**Table of volume per atom and density: crystals of four elements**

Below are 11 crystals of four elements. Their volume per atom and density come from PET-MAD-S 1.6+D3(BJ) calculations run in UPET.

\begin{tabular}{lrrr}
\hline
crystal & structure & volume per atom (Å³) & density (g/cm³) \\
\hline
HfSi2SnO8 & Pmmm & 9.9 & 6.7 \\
BaSrZr2O6 & Pmm2 & 14.4 & 5.8 \\
GaInAu2S4 & I-42m & 22.2 & 6.6 \\
NaIn2AgS4 & I-4 & 25.1 & 4.0 \\
K5AuBiP & P6\_3mc & 35.6 & 3.7 \\
K2CdCl2F2 & P4/mmm & 25.1 & 2.8 \\
Al2In2SbP3 & Cmm2 & 24.7 & 4.2 \\
Al3GaBiAs3 & R3m & 24.6 & 4.9 \\
Al2GaIn2As5 & Pm & 24.6 & 4.9 \\
LiZrCuS3 & Cmcm & 17.8 & 4.0 \\
ZrHfTi2Se8 & Pmm2 & 24.6 & 5.6 \\
\hline
\end{tabular}

Sorting by density roughly sorts by volume per atom as well, but in the opposite direction. Compare Al3GaBiAs3 and LiZrCuS3: the density is 4.9 g/cm³ for Al3GaBiAs3 and 4.0 g/cm³ for LiZrCuS3, while the volume per atom is 24.6 Å³ and 17.8 Å³. So here the higher density goes with the larger volume per atom.

Compared with LiZrCuS3, the crystal Al3GaBiAs3 is denser despite its larger volume per atom. The explanation lies in the mean atomic mass, 73.05 u for Al3GaBiAs3 and 42.98 u for LiZrCuS3. Density divides this mass by the volume per atom, so the heavier atoms give the higher value. HfSi2SnO8 and GaInAu2S4 have nearly the same density, 6.7 g/cm³ and 6.6 g/cm³, yet their volumes per atom clearly differ: 9.9 Å³ and 22.2 Å³. No crystal here has a density above that of HfSi2SnO8, which is 6.7 g/cm³, and none has one below that of K2CdCl2F2, which is 2.8 g/cm³.